**Crystals of three elements, computed shear modulus, formation energy and volume per atom**

The table below lists the shear modulus, formation energy and volume per atom of 10 crystals of three elements, calculated with MACE-MPA-0 in MACE.

```
crystal   structure  shear modulus (GPa)  formation energy (eV/atom)  volume per atom (Å³)
MgCd2N2      I4/mmm                   23                       0.342                 15.25
TaNb5C6         P-6                   80                      -0.087                 12.45
NbMnGe4        C2/m                   58                      -0.100                 15.89
Ag4SO         P-43m                    5                      -0.162                 22.55
CoRu2Si6       Immm                   60                      -0.400                 14.17
Al3NiPt4       P3m1                   53                      -0.625                 14.60
AlGa7Pt4      P-43m                   18                      -0.639                 17.98
Ta4CN3        P-3m1                   99                      -0.905                 10.82
Hf2TaC3      I4/mmm                  228                      -0.926                 12.02
Lu3GaO6          R3                   68                      -3.322                 12.65
```

Hf2TaC3 shows the highest shear modulus, 228 GPa, whereas Ag4SO shows the lowest, 5 GPa. Crystals with a higher shear modulus tend to have a smaller volume per atom. Comparing NbMnGe4 with MgCd2N2 gives a counterexample. The shear modulus is higher for NbMnGe4 (58 GPa against 23 GPa), while the volume per atom is larger (15.89 Å³ against 15.25 Å³). Taking the 3 crystals that contain carbon as a group gives a mean shear modulus of 136 GPa, compared with 41 GPa for the rest of the table.